Crystals that contain boron: calculated minimum direct gaps

This table contains 6 crystals that contain boron. Their minimum direct gaps were computed in GPAW with PBEsol. The crystal structures had been relaxed with r2SCAN before these calculations were made. The mean atomic mass in the table is not a result of the calculations but follows from the formula.

```
crystal,minimum direct gap (eV),mean atomic mass (u)
LiBO2 (P2_1/c),5.7,12
AlBN2 (Pmc2_1),4.6,16
NaBO2 (P2_1/c),4.6,16
SnPbB2O6 (R-3),3.8,44
InBO3 (R-3c),3.1,35
B3SbAsP (P3m1),1.5,43
```

A tendency is seen for the minimum direct gap to fall as the mean atomic mass rises: a higher mean atomic mass mostly goes with a smaller minimum direct gap. One exception is given by SnPbB2O6, whose mean atomic mass (44 u) is higher than that of InBO3 (35 u) while its minimum direct gap (3.8 eV) is larger than that of InBO3 (3.1 eV). The minimum direct gap ranges from 1.5 eV for B3SbAsP to 5.7 eV for LiBO2.